The defect formation energy and gap between filled and empty levels shown for these 9 point defects in crystals that contain selenium come from PBE+D3(BJ) calculations run in GPAW.

```
crystal      crystal structure                                             defect  defect formation energy (eV)  gap between filled and empty levels (eV)
WMoTeSe3                  P3m1                Te-on-Mo antisite, cell of 24 atoms                          4.86                                     0.032
Ga4TeSe3                  P3m1         Se vacancy (site 3 of 3), cell of 31 atoms                          3.08                                     0.227
Ga6In2Se5S3               P3m1         Se vacancy (site 5 of 5), cell of 47 atoms                          2.80                                     0.503
SnSe2                CdI2 type                Se-on-Sn antisite, cell of 27 atoms                          2.13                                     0.462
W2Mo2Se5S3                  Pm                  Cu interstitial, cell of 25 atoms                          1.57                                     0.000
In4TeSe2S                 P3m1  Se-on-In antisite (site 3 of 4), cell of 32 atoms                          1.29                                     0.000
Ga4Te2SeS                 P3m1                   H interstitial, cell of 33 atoms                          1.20                                     0.000
ZrHfSeS3                  P3m1   Se-on-S antisite (site 3 of 3), cell of 24 atoms                          0.55                                     0.445
Ga3InSe2S2                P3m1   S-on-Se antisite (site 1 of 2), cell of 32 atoms                         -0.30                                     0.929
```

Sorting the table by defect formation energy leaves the gap between filled and empty levels without a clear pattern.

Each defect is neutral, and its energy is for atoms exchanged with the pure elements.